Using GPAW at the PBE+U level, we obtained the band gaps of 7 crystals that contain phosphorus, as listed below. Prior to these calculations, all structures were relaxed with PBEsol. Mean atomic masses were taken from the formulas and are not results of the calculations.

```
crystal	structure	mean atomic mass (u)	band gap (eV)
LaFePO	P4/nmm	60	0.00
FePO3	R3m	27	1.49
CoP2O6	P4_2/mnm	24	1.69
VPO5	P4/nmm	23	1.75
VPO5	P4/n	23	2.34
VPO5	C2/m	23	2.02
Li6VPO8	Pm	16	4.29
```

There is a clear tendency for the mean atomic mass to be lower in crystals whose band gap is larger. The band gap ranges from 0.00 eV for LaFePO to 4.29 eV for Li6VPO8. For the 4 entries that contain vanadium, the mean band gap is 2.60 eV, against 1.06 eV for the others.